Fermi velocity and maximum atomic spin moment across crystals of three elements

I ran WC calculations in SIESTA 5.4.2 for 11 crystals of three elements, and the table collects their Fermi velocity and maximum atomic spin moment. Before these calculations, the structures had been relaxed with PBEsol. I took the mean atomic mass straight from the formula, not from the calculations.

| crystal | structure | mean atomic mass (u) | mean Fermi velocity (×10⁵ m/s) | max. spin moment of an atom (μB) |
|---|---|---|---|---|
| GaCuO2 | P3m1 | 41.3 | 1.238 | 0.0 |
| Mn2FePt | F-43m | 90.2 | 1.831 | 2.9 |
| VAlCo2 | Heusler | 48.9 | 2.393 | 0.9 |
| CoCuPt2 | I-4m2 | 128.2 | 2.671 | 1.8 |
| LuMnRh2 | Heusler | 108.9 | 3.166 | 3.7 |
| FeRu2Sn | Heusler | 94.2 | 3.544 | 3.2 |
| Fe2CoGe | F-43m | 60.8 | 3.713 | 2.6 |
| TiMnRh2 | Heusler | 77.2 | 3.784 | 3.7 |
| MnNi2Sn | Heusler | 72.8 | 4.562 | 3.6 |
| MnInNi2 | Heusler | 71.8 | 4.735 | 3.6 |
| MnAg2Sn | Heusler | 97.3 | 7.467 | 4.2 |

Sorting by maximum atomic spin moment puts the crystals roughly, but not exactly, in order of rising Fermi velocity. One exception is Mn2FePt: its maximum atomic spin moment is larger than that of CoCuPt2 (2.9 μB against 1.8 μB), yet its Fermi velocity is lower (1.831 ×10⁵ m/s against 2.671 ×10⁵ m/s).